## Results for crystals of space group C2/m: formation energy and volume per atom

Calculations with SevenNet-0 in SevenNet gave the formation energy and volume per atom of 12 crystals of space group C2/m, which are listed in the table.

```
crystal      formation energy (eV/atom)  volume per atom (Å³)
Ti2Ta3C5                          -0.81                 10.83
YSc2Al2N5                         -1.49                 11.18
Ge5Sn                              0.02                 25.82
NiCu2Pt                           -0.10                 12.72
ZnGeO3                            -1.58                 11.71
HfRuPb2O6                         -1.77                 13.36
SiGeC                              0.40                 14.66
In2Pd3Bi2                         -0.39                 22.59
Nb2Mo3                            -0.17                 16.83
ZnSnO3                            -1.56                 12.75
Al5NiCu2Rh2                       -0.63                 14.15
ZnSiO3                            -2.09                  9.79
```

Where the formation energy was higher, the volume per atom was usually larger too. Ti2Ta3C5 (formation energy -0.81 eV/atom, volume per atom 10.83 Å³) and HfRuPb2O6 (formation energy -1.77 eV/atom, volume per atom 13.36 Å³) did not fit: the crystal with the higher formation energy had the smaller volume per atom. A further departure was recorded for NiCu2Pt relative to Al5NiCu2Rh2. Its formation energy was higher (-0.10 eV/atom against -0.63 eV/atom), and its volume per atom was nevertheless smaller (12.72 Å³ against 14.15 Å³).